Using the unnamed code at the HSE06 level, the formation energy, elastic constant C11, elastic constant C33 and mean nearest-neighbour distance were worked out for 9 crystals of three elements, as the table shows.

```
crystal,formation energy (eV/atom),C11 (GPa),C33 (GPa),mean nearest-neighbour distance (Å)
Ti2N2O (I4/mmm),-2.11,242,284,1.8764
CuScO2 (R-3m),-2.55,228,385,1.9033
GaAgO2 (R-3m),-1.28,252,443,2.0221
TaMoSi (P-62m),-0.63,436,388,2.5495
ZnAl2Te4 (P-42m),-0.60,57,54,2.6444
NbZnAu6 (P4/mmm),-0.01,135,250,2.8229
CdPbSe2 (P4/mmm),-0.55,92,123,2.9710
Y3Mg2Al (P-3m1),-0.28,116,127,3.2062
La2CdCu (P4/mmm),-0.25,65,62,3.2431
```

Broadly, the crystals with the higher elastic constants C33 were also those with the higher elastic constants C11. A counterexample came from CuScO2 and Ti2N2O: with 385 GPa the elastic constant C33 of CuScO2 was higher than the 284 GPa of Ti2N2O, but its elastic constant C11 of 228 GPa was lower than 242 GPa. At one end of the range was GaAgO2, with an elastic constant C33 of 443 GPa. At the other was ZnAl2Te4, with 54 GPa. Among the 3 crystals that contain oxygen, the elastic constant C33 averaged 371 GPa, against 167 GPa among the rest. The elastic constant C33 hardly separated CuScO2 from TaMoSi (385 GPa against 388 GPa). The elastic constant C11 did, at 228 GPa against 436 GPa.